**Table of density of states near the Fermi level and mean nearest-neighbour distance for crystals that contain scandium**

For 6 crystals that contain scandium, the table gives the density of states near the Fermi level and mean nearest-neighbour distance as calculated with PBEsol in GPAW. The mean atomic mass is not a calculated result. It follows from the formula.

```
crystal              mean atomic mass (u)  DOS within 0.2 eV of the Fermi level (states/eV per atom)  mean nearest-neighbour distance (Å)
CuScO2 (P4/mmm)                     35.12                                                       0.29                                 2.03
ScIn3B3 (R3m)                       60.26                                                       0.40                                 2.02
ScTaAl2As2 (F222)                   71.62                                                       0.44                                 2.68
ScTe (P6_3/mmc)                     86.28                                                       0.52                                 2.87
ScAl2 (cubic Laves)                 32.97                                                       0.61                                 2.82
KLi6Sc (R-3m)                       15.71                                                       0.95                                 3.01
```

- KLi6Sc shows the largest mean nearest-neighbour distance in the table, at 3.01 Å, while ScIn3B3 has the smallest, at 2.02 Å.
- As a rule, where the density of states near the Fermi level is higher, the mean nearest-neighbour distance is larger too.
- Compare ScIn3B3 with CuScO2: ScIn3B3 has the higher density of states near the Fermi level, 0.40 states/eV per atom against 0.29 states/eV per atom, while its mean nearest-neighbour distance of 2.02 Å is smaller than the 2.03 Å of CuScO2.